### Films with (11-20) faces: electron affinity, ionisation energy and minimum direct gap

This exercise uses 8 films with (11-20) faces. Their electron affinity, ionisation energy and minimum direct gap come from calculations with HSE06 in VASP. Structure relaxation was done earlier, with PBEsol.

```
crystal            crystal structure   film  electron affinity (eV)  ionisation energy (eV)  minimum direct gap (eV)
Cd2HgTe2Se(11-20)               P3m1  9.0 Å                   3.922                    5.73                    1.806
Mg3Te2S(11-20)                 P-3m1  4.0 Å                   3.148                    5.59                    2.446
AlIn2SbAs2(11-20)               P3m1  8.7 Å                   3.711                    5.34                    1.645
Sn2TeSe(11-20)                  R-3m  8.6 Å                   3.791                    4.73                    1.009
In3As2P(11-20)                  P3m1  4.3 Å                   3.302                    5.56                    2.354
Al2BiAs(11-20)                  P3m1  6.4 Å                   4.259                    5.02                    1.105
KHgSb(11-20)                P6_3/mmc  9.6 Å                   2.905                    4.32                    1.415
In2SbAs(11-20)                   R3m  4.5 Å                   3.363                    5.31                    2.149
```

There is a trend. A larger minimum direct gap tends to go with a higher ionisation energy. Compare In3As2P(11-20) and Cd2HgTe2Se(11-20). The minimum direct gap is larger for In3As2P(11-20), 2.354 eV against 1.806 eV. Still, the ionisation energy of In3As2P(11-20) is lower, 5.56 eV against 5.73 eV. Of all the crystals, Cd2HgTe2Se(11-20) has the highest ionisation energy. It is 5.73 eV. At the other end stands KHgSb(11-20), with 4.32 eV.